Crystals that contain sodium compared by minimum direct gap, formation energy and longitudinal speed of sound

For 14 crystals that contain sodium, the minimum direct gap, formation energy and longitudinal speed of sound given here were calculated with PBE, using VASP 6.6.1. The mean atomic mass in the table is not a result of the calculations but follows directly from the chemical formula.

\begin{tabular}{lrrrrr}
\hline
crystal & structure & minimum direct gap (eV) & formation energy (eV/atom) & longitudinal speed of sound (km/s) & mean atomic mass (u) \\
\hline
NaLi6BiO6 & R-3m & 1.401 & -1.687 & 5.37 & 26 \\
KNaSb2O6 & R3 & 2.758 & -1.629 & 4.31 & 40 \\
Na4Br3Cl & Pm-3m & 4.258 & -1.687 & 3.58 & 46 \\
KNaZn2F6 & Fm-3m & 3.428 & -2.487 & 5.55 & 31 \\
NaLiV2O4 & P-3m1 & 1.202 & -2.260 & 8.31 & 24 \\
NaLi3H4 & Pmmm & 3.494 & -0.318 & 8.46 & 6 \\
NaScPBr & R3m & 2.220 & -1.275 & 4.43 & 45 \\
BaNa2S2 & P-3m1 & 2.954 & -1.488 & 4.53 & 49 \\
NaLiSiH6 & F-43m & 1.911 & -0.082 & 6.90 & 7 \\
NaF & rock salt & 6.087 & -2.723 & 5.66 & 21 \\
KNaNbSbO6 & F-43m & 2.265 & -2.044 & 8.03 & 37 \\
Na2BiSbO4 & C2 & 1.202 & -1.450 & 3.36 & 55 \\
Na2LiInP2 & P-4m2 & 0.448 & -0.484 & 4.74 & 38 \\
NaBiSeS & R3m & 1.478 & -0.740 & 3.49 & 86 \\
\hline
\end{tabular}

The longitudinal speed of sound ranges from 3.36 km/s for Na2BiSbO4 to 8.46 km/s for NaLi3H4. Taken as a whole, the data suggest that a higher mean atomic mass is usually accompanied by a lower longitudinal speed of sound. NaLiV2O4 and NaLiSiH6 illustrate that the relation is not strict: NaLiV2O4 has the higher mean atomic mass of the two (24 u against 7 u), yet the higher longitudinal speed of sound (8.31 km/s against 6.90 km/s). A mean longitudinal speed of sound of 6.76 km/s is found for the 5 entries that contain lithium, compared with 4.77 km/s for the rest of the table.